**Table of electron affinity, minimum direct gap and ionisation energy for films with (11-20) faces**

Calculations with r2SCAN in GPAW 26.7.0 were carried out for 16 films with (11-20) faces, and the resulting electron affinity, minimum direct gap and ionisation energy are collected in the table. All structures were relaxed with PBEsol before these calculations were carried out.

<table>
<tr><th>crystal</th><th>crystal structure</th><th>film</th><th>electron affinity (eV)</th><th>minimum direct gap (eV)</th><th>ionisation energy (eV)</th></tr>
<tr><td>GaInP2(11-20)</td><td>R3m</td><td>8.0 Å</td><td>3.97</td><td>2.0</td><td>5.6</td></tr>
<tr><td>Al2AsP(11-20)</td><td>R3m</td><td>11.8 Å</td><td>4.39</td><td>1.8</td><td>5.8</td></tr>
<tr><td>CdSnTeSe(11-20)</td><td>R3m</td><td>6.4 Å</td><td>3.42</td><td>1.8</td><td>5.0</td></tr>
<tr><td>Cd2TeS(11-20)</td><td>P3m1</td><td>4.3 Å</td><td>3.27</td><td>2.7</td><td>6.0</td></tr>
<tr><td>Al2GaAs2P(11-20)</td><td>P3m1</td><td>7.9 Å</td><td>4.19</td><td>1.7</td><td>5.6</td></tr>
<tr><td>AlGaPN(11-20)</td><td>P3m1</td><td>5.3 Å</td><td>4.22</td><td>1.6</td><td>5.6</td></tr>
<tr><td>SiGeSn2(11-20)</td><td>R3m</td><td>4.3 Å, H-capped</td><td>3.05</td><td>2.2</td><td>5.1</td></tr>
<tr><td>AlGaSbP(11-20)</td><td>P3m1</td><td>6.1 Å</td><td>4.63</td><td>1.0</td><td>5.3</td></tr>
<tr><td>Al2GaP3(11-20)</td><td>P3m1</td><td>7.7 Å</td><td>4.29</td><td>1.8</td><td>5.9</td></tr>
<tr><td>SnGeSiC(11-20)</td><td>P3m1</td><td>7.4 Å</td><td>4.25</td><td>0.5</td><td>4.7</td></tr>
<tr><td>Al3GaO6(11-20)</td><td>R-3</td><td>9.7 Å</td><td>3.92</td><td>3.8</td><td>7.7</td></tr>
<tr><td>AlGa2SbAs2(11-20)</td><td>P3m1</td><td>4.1 Å</td><td>3.64</td><td>2.0</td><td>5.5</td></tr>
<tr><td>SiGe(11-20)</td><td>wurtzite</td><td>5.8 Å, H-capped</td><td>2.81</td><td>2.9</td><td>5.3</td></tr>
<tr><td>GaAlAs2(11-20)</td><td>R3m</td><td>10.0 Å</td><td>4.36</td><td>1.5</td><td>5.4</td></tr>
<tr><td>Ga2InAs2P(11-20)</td><td>P3m1</td><td>8.1 Å</td><td>3.92</td><td>1.7</td><td>5.3</td></tr>
<tr><td>Ge(11-20)</td><td>P6_3/mmc</td><td>4.0 Å, H-capped</td><td>2.55</td><td>3.4</td><td>5.6</td></tr>
</table>

A larger minimum direct gap mostly goes together with a smaller electron affinity in this table. Exceptions exist, such as Al2AsP(11-20) compared with AlGaPN(11-20). The minimum direct gap of Al2AsP(11-20) (1.8 eV) is larger than that of AlGaPN(11-20) (1.6 eV), but its electron affinity (4.39 eV) is larger than 4.22 eV. In terms of minimum direct gap, Al3GaO6(11-20) comes out on top with 3.8 eV, and SnGeSiC(11-20) at the bottom with 0.5 eV.